# Single layers: electron affinity and mean nearest-neighbour distance

Calculations with rVV10, performed in VASP 6.6.1, yield the electron affinity and mean nearest-neighbour distance of the 7 single layers listed below.

```
crystal  electron affinity (eV)  mean nearest-neighbour distance (Å)
Sc2CCl2                    5.19                                 2.45
TiS3                       5.20                                 2.27
GeS                        3.35                                 2.45
Zr2SeS3                    5.36                                 2.61
WMoSe4                     3.93                                 2.57
HfSe2                      5.03                                 2.71
PtSe2                      4.55                                 2.56
```

The electron affinity ranges from 3.35 eV for GeS to 5.36 eV for Zr2SeS3. Within this table, the electron affinity and the mean nearest-neighbour distance show no clear relation.